### Density and mean nearest-neighbour distance in a set of crystals with the cubic perovskite structure that contain iodine

Below are density and mean nearest-neighbour distance for 9 crystals with the cubic perovskite structure that contain iodine. They come from calculations with MACE-MPA-0, carried out in MACE 0.3.16. The mean atomic mass column comes from the formulas, not from the calculations.

```json
[
  {"crystal": "CsPbI3", "density (g/cm³)": 4.545, "mean nearest-neighbour distance (Å)": 3.471, "mean atomic mass (u)": 144.2},
  {"crystal": "CsTlI3", "density (g/cm³)": 4.730, "mean nearest-neighbour distance (Å)": 3.420, "mean atomic mass (u)": 143.6},
  {"crystal": "CsSnI3", "density (g/cm³)": 4.227, "mean nearest-neighbour distance (Å)": 3.403, "mean atomic mass (u)": 126.5},
  {"crystal": "CsCdI3", "density (g/cm³)": 4.691, "mean nearest-neighbour distance (Å)": 3.276, "mean atomic mass (u)": 125.2},
  {"crystal": "KHgI3", "density (g/cm³)": 4.693, "mean nearest-neighbour distance (Å)": 3.266, "mean atomic mass (u)": 124.1},
  {"crystal": "CsGeI3", "density (g/cm³)": 4.450, "mean nearest-neighbour distance (Å)": 3.262, "mean atomic mass (u)": 117.2},
  {"crystal": "KSnI3", "density (g/cm³)": 3.665, "mean nearest-neighbour distance (Å)": 3.383, "mean atomic mass (u)": 107.7},
  {"crystal": "KCdI3", "density (g/cm³)": 4.108, "mean nearest-neighbour distance (Å)": 3.244, "mean atomic mass (u)": 106.4},
  {"crystal": "KCaI3", "density (g/cm³)": 3.233, "mean nearest-neighbour distance (Å)": 3.347, "mean atomic mass (u)": 92.0}
]
```

Crystals with a higher mean atomic mass tend to have a higher density as well, though not in every case. CsPbI3 and KHgI3 go against this tendency. CsPbI3 has the higher mean atomic mass (144.2 u against 124.1 u), yet its density is lower (4.545 g/cm³ against 4.693 g/cm³). Density is mean atomic mass divided by volume per atom. The atoms of CsPbI3 are heavier than those of KHgI3, but they also occupy 52.675 Å³ each compared with 43.900 Å³. The larger volume per atom is therefore what makes CsPbI3 the less dense crystal. Among the 4 crystals that contain potassium, the mean density is 3.925 g/cm³, compared with 4.529 g/cm³ for the remaining ones.